This table gives the volume per atom, maximum atomic spin moment and formation energy of 7 crystals of space group P6_422. The figures were calculated, using PBE within VASP. We include the mean atomic mass for comparison, but it is derived from the formula rather than from the calculations.

| crystal | volume per atom (Å³) | max. spin moment of an atom (μB) | mean atomic mass (u) | formation energy (eV/atom) |
|---|---|---|---|---|
| MgNi3B2 | 10.00 | 0.0 | 37.0 | −0.385 |
| AlCo3B2 | 9.53 | 0.3 | 37.6 | −0.317 |
| MgFe3B2 | 10.35 | 2.2 | 35.6 | −0.237 |
| MgMn2NiB2 | 10.79 | 2.3 | 35.7 | −0.174 |
| Fe3AgB2 | 10.57 | 2.4 | 49.5 | −0.019 |
| MgCo3C2 | 9.54 | 0.0 | 37.5 | 0.063 |
| MgNi3C2 | 9.65 | 0.0 | 37.4 | 0.239 |

The largest volume per atom in the table belongs to MgMn2NiB2, at 10.79 Å³, and the smallest to AlCo3B2, at 9.53 Å³. The volume per atom and the maximum atomic spin moment tend to rise together: a larger volume per atom mostly goes with a larger maximum atomic spin moment. Compare MgNi3B2 with AlCo3B2. The volume per atom is 10.00 Å³ for MgNi3B2 and 9.53 Å³ for AlCo3B2, so MgNi3B2 has the larger volume per atom, but its maximum atomic spin moment is smaller: 0.0 μB against 0.3 μB.